### Calculated estimated Vickers hardness and elastic constant C13 of crystals of space group I-4

For 15 crystals of space group I-4, estimated Vickers hardness and elastic constant C13 were calculated with PBEsol using VASP 6.6.1. The results are given below.

```
crystal	estimated Vickers hardness (GPa)	C13 (GPa)
Ga4InN5	13.94	139.69
Si9Ge	9.19	60.53
Ge5SnN8	12.70	137.91
Si9Sn	8.46	58.29
Ga5AsP4	7.73	57.87
Si5SnN8	17.36	188.06
In5AsP4	4.71	50.89
AlGa4N5	16.48	149.54
AlGa4As5	6.39	50.42
Si4GeC5	27.09	132.39
SiGe5N8	16.23	164.06
Al5AsP4	6.71	63.90
Ga4InSb5	4.24	36.09
Al5As4P	6.13	56.85
Si9C	10.90	74.47
```

- Where the elastic constant C13 is higher, the estimated Vickers hardness is usually higher too.
- The tendency does not hold for SiGe5N8 compared with Si4GeC5. With elastic constant C13 values of 164.06 GPa and 132.39 GPa, their estimated Vickers hardnesses are 16.23 GPa and 27.09 GPa, so the estimated Vickers hardness of SiGe5N8 is lower.
- Al5AsP4 and Si9Sn also depart from the tendency. Al5AsP4 has the higher elastic constant C13, 63.90 GPa compared with 58.29 GPa, but its estimated Vickers hardness of 6.71 GPa is lower than the 8.46 GPa of Si9Sn.
- The series Al5AsP4 6.71 GPa, Ga5AsP4 7.73 GPa, In5AsP4 4.71 GPa shows no steady trend in estimated Vickers hardness, although only one element changes down its group.
- Of all entries, Si4GeC5 shows the highest estimated Vickers hardness (27.09 GPa) and Ga4InSb5 the lowest (4.24 GPa).
- Mean estimated Vickers hardness: 6.33 GPa for the 5 crystals that contain arsenic, 13.66 GPa for the remaining ones.